# Lattice parameter a, band gap and density for a set of crystals of space group P-4m2 that contain nitrogen

For 17 crystals of space group P-4m2 that contain nitrogen, the lattice parameter a, band gap and density below were calculated with SCAN in VASP 6.6.1. The mean atomic mass is not a calculated result. It follows from the formula.

```
crystal,mean atomic mass (u),a (Å),band gap (eV),density (g/cm³)
AlB3N4,14.4,2.67,3.9,3.5
BSbN2,40.1,2.83,0.0,6.4
InBN2,38.4,2.93,1.1,6.4
ScBN2,20.9,2.93,1.0,3.6
GaAl3N4,25.8,3.11,3.8,4.0
GaAlN2,31.2,3.14,3.3,4.8
Ga3InN4,47.5,3.26,1.2,6.4
ScAlN2,25.0,3.26,2.5,3.4
InAlN2,42.5,3.28,1.5,5.5
ScGaN2,35.7,3.32,2.2,4.6
ScInN2,46.9,3.51,1.6,5.2
Al2AsN,35.7,3.52,0.0,3.8
Ga2PN,46.1,3.54,0.0,5.0
Ga2AsN,57.1,3.60,0.0,5.8
Y2AlInN4,47.0,3.72,0.5,5.2
In2SbN,91.4,3.92,0.0,6.4
Sb2AsN,83.1,4.20,0.0,5.7
```

Crystals with a higher mean atomic mass mostly have a higher density. Y2AlInN4 and InBN2 go against it. Although the mean atomic mass of Y2AlInN4 (47.0 u) is higher than that of InBN2 (38.4 u), its density (5.2 g/cm³) is lower than the 6.4 g/cm³ of InBN2. Y2AlInN4 has the heavier atoms yet is the less dense of the two. The reason is that they take up more room: the volume per atom is 14.9 Å³ for Y2AlInN4 against 10.0 Å³ for InBN2.